For 8 crystals that contain sodium, the band gap, effective electron mass, volume per atom and formation energy below were calculated with PBEsol using VASP.

```json
[
  {"crystal": "NaLuCo4O8", "structure": "F-43m", "band gap (eV)": 0.806, "electron mass (mₑ)": 0.9, "volume per atom (Å³)": 10.21, "formation energy (eV/atom)": -1.5868},
  {"crystal": "KNaTaNbO6", "structure": "F-43m", "band gap (eV)": 1.828, "electron mass (mₑ)": 0.4, "volume per atom (Å³)": 12.49, "formation energy (eV/atom)": -2.6727},
  {"crystal": "Na2AlGaF8", "structure": "Amm2", "band gap (eV)": 5.631, "electron mass (mₑ)": 0.6, "volume per atom (Å³)": 12.59, "formation energy (eV/atom)": -3.0281},
  {"crystal": "Na6AlGaF12", "structure": "R-3m", "band gap (eV)": 5.654, "electron mass (mₑ)": 0.6, "volume per atom (Å³)": 12.90, "formation energy (eV/atom)": -2.8953},
  {"crystal": "Na2ScInO4", "structure": "P-3m1", "band gap (eV)": 1.259, "electron mass (mₑ)": 0.3, "volume per atom (Å³)": 14.66, "formation energy (eV/atom)": -2.0678},
  {"crystal": "Na2Li2SeO", "structure": "R-3m", "band gap (eV)": 1.260, "electron mass (mₑ)": 0.3, "volume per atom (Å³)": 17.39, "formation energy (eV/atom)": -1.0720},
  {"crystal": "Na2Te3", "structure": "Cmce", "band gap (eV)": 0.355, "electron mass (mₑ)": 0.2, "volume per atom (Å³)": 30.37, "formation energy (eV/atom)": -0.5248},
  {"crystal": "NaAg3I4", "structure": "P-43m", "band gap (eV)": 1.688, "electron mass (mₑ)": 0.2, "volume per atom (Å³)": 35.71, "formation energy (eV/atom)": -0.5899}
]
```

Effective electron mass and volume per atom tend to run opposite ways: a larger effective electron mass mostly means a smaller volume per atom. The tendency fails for Na6AlGaF12 compared with KNaTaNbO6: effective electron mass 0.6 mₑ against 0.4 mₑ, yet volume per atom 12.90 Å³ against 12.49 Å³, so its volume per atom is larger despite its larger effective electron mass. Band gaps from PBEsol usually fall short of measured values.